Computed minimum direct gap, mean nearest-neighbour distance and density of crystals that contain oxygen

Here are the minimum direct gap, mean nearest-neighbour distance and density for 12 crystals that contain oxygen. All values were calculated with rSCAN, using VASP 6.6.1. Calculations of this kind don't show whether all of these crystals can be made, and some of them exist only on paper.

| crystal | structure | minimum direct gap (eV) | mean nearest-neighbour distance (Å) | density (g/cm³) |
|---|---|---|---|---|
| TiO2 | Pnma | 3.69 | 1.83 | 2.6 |
| TiO2 | rutile | 2.15 | 1.95 | 4.2 |
| HfTi3O8 | C2/m | 2.27 | 1.96 | 5.7 |
| SnO2 | I4_1/amd | 2.72 | 2.05 | 6.2 |
| Sr2ZrTiO6 | P4mm | 3.02 | 2.09 | 5.2 |
| CaTi2PbO6 | P4/mmm | 2.45 | 2.09 | 6.2 |
| RbO | Immm | 2.35 | 2.16 | 3.8 |
| BaTiO3 | cubic perovskite | 2.27 | 2.17 | 6.0 |
| Rb2TaNbO6 | Fm-3m | 2.05 | 2.19 | 6.8 |
| SrSnO3 | cubic perovskite | 3.03 | 2.20 | 6.3 |
| BaSrHf2O6 | Amm2 | 4.53 | 2.23 | 8.0 |
| BaSrZr2O6 | R3m | 3.80 | 2.23 | 5.8 |

The lowest density belongs to TiO2 (Pnma), at 2.6 g/cm³. The highest belongs to BaSrHf2O6, at 8.0 g/cm³. Looking down the columns, the crystals with the higher density usually also have the larger mean nearest-neighbour distance. This does not hold for HfTi3O8 and RbO. Although HfTi3O8 has a higher density, 5.7 g/cm³ against 3.8 g/cm³, its mean nearest-neighbour distance of 1.96 Å is smaller than the 2.16 Å of RbO. Of SnO2 and BaSrZr2O6, SnO2 has the higher density, 6.2 g/cm³ to 5.8 g/cm³, and still its mean nearest-neighbour distance (2.05 Å) is smaller than that of BaSrZr2O6 (2.23 Å). So this pair breaks the tendency too. If you separate the 3 crystals that contain barium from the others, the mean density comes to 6.6 g/cm³ for them and 5.2 g/cm³ for the rest.